### Crystals of space group P4/nbm: formation energy and lattice parameter a

Calculated values of formation energy and lattice parameter a are reported here for 9 crystals of space group P4/nbm. All calculations used PBE+U as implemented in VASP.

```
crystal       formation energy (eV/atom)  a (Å)
Gd2Al12Pt                         −0.373   5.99
Eu2Ga10AgSi2                      −0.235   6.32
Gd2Al12Cu                         −0.207   6.03
EuAl2Te4                          −1.076   8.34
Eu2NiSi12                         −0.016   6.13
Gd2Ga12Ni                         −0.366   6.03
Eu2Ga12Ni                         −0.347   6.09
Gd2Al4Ga8Pd                       −0.366   6.05
Gd2Ga12Pd                         −0.383   6.17
```

The highest formation energy in the table belongs to Eu2NiSi12 (−0.016 eV/atom), the lowest to EuAl2Te4 (−1.076 eV/atom). Sorting the entries by lattice parameter a does not produce any clear trend in formation energy.